Reading a table of point defects in crystals that contain iodine: outward shift of the neighbours and maximum shift of a host atom

The table below lists the outward shift of the neighbours and maximum shift of a host atom of 14 point defects in crystals that contain iodine, all calculated with PBE in GPAW.

| crystal | crystal structure | defect | mean outward shift of neighbours (Å) | max. shift of a host atom (Å) |
|---|---|---|---|---|
| LiI | wurtzite | I vacancy, −1.2% biaxial strain in the (0001) plane, cell of 35 atoms | -0.230 | 0.243 |
| TlI | rock salt | I vacancy, cell of 31 atoms | 0.087 | 0.087 |
| Na3LiI4 | P-43m | Li vacancy, cell of 31 atoms | 0.059 | 0.059 |
| CsRbI2 | R-3m | I vacancy, cell of 27 atoms | 0.015 | 0.028 |
| GeI2 | – | I-on-Ge antisite, sheet, cell of 36 atoms | 0.344 | 0.353 |
| BaI2 | P-62m | Ba vacancy (site 2 of 2), cell of 26 atoms | 0.170 | 0.555 |
| Ca3PI3 | Pm-3m | I vacancy, cell of 27 atoms | -0.124 | 0.124 |
| Li4PbSe2I2 | P4/mmm | Se vacancy, cell of 35 atoms | 0.157 | 0.192 |
| Cd2PI | P3m1 | P vacancy, cell of 35 atoms | -0.402 | 2.757 |
| Cs3SbAsI9 | P3m1 | Cs vacancy (site 2 of 3), cell of 27 atoms | 0.024 | 0.143 |
| SrI2 | fluorite | Sr vacancy, cell of 23 atoms | 0.117 | 0.117 |
| Y2C2IBr | – | Br-on-I antisite, sheet, cell of 24 atoms | -0.011 | 0.014 |
| K4I3Cl | Pm-3m | K vacancy (next to 2 Cl and 4 I), cell of 31 atoms | 0.117 | 0.396 |
| PbIF | – | I vacancy, sheet, cell of 23 atoms | 0.011 | 0.158 |

The outward shift of the neighbours is largest for the I-on-Ge antisite in GeI2 (0.344 Å) and smallest for the P vacancy in Cd2PI (-0.402 Å). No clear tendency links the outward shifts of the neighbours to the maximum shifts of a host atom of these crystals.